### Poisson's ratio and density for a set of crystals that contain indium

Below are the Poisson's ratio and density of 17 crystals that contain indium. They come from PET-OMat-S+D3(BJ) calculations in UPET 0.3.1.

```
crystal      structure  Poisson's ratio  density (g/cm³)
YAlInN3           C2/m             0.25            6.441
AlGa2In2P5        C222             0.28            4.117
YAlIn2N4            P1             0.33            5.662
GaIn5As5P         P3m1             0.29            5.349
Ga2InAs3        P6_3mc             0.28            5.338
InCuTeS             P1             0.35            5.619
Ga3InAs4         P-4m2             0.28            5.327
LiInTe2            R3m             0.33            4.941
ScAlInN3            Cm             0.32            4.768
In2SeS            Pnma             0.27            5.057
In4Te2SeS         P3m1             0.29            5.434
In3BN4          Cmc2_1             0.29            6.874
Al5InP6           C222             0.28            2.867
Y3Al3InSbN8         Pm             0.29            5.217
Ga4In3As7          R3m             0.29            5.366
YSc2InN4          Pmm2             0.23            5.849
GaIn4Sb3As2         Cm             0.30            5.581
```

For density, In3BN4 stands at the top with 6.874 g/cm³. Al5InP6 stands at the bottom with 2.867 g/cm³. No clear trend connects the density with the Poisson's ratio in this set.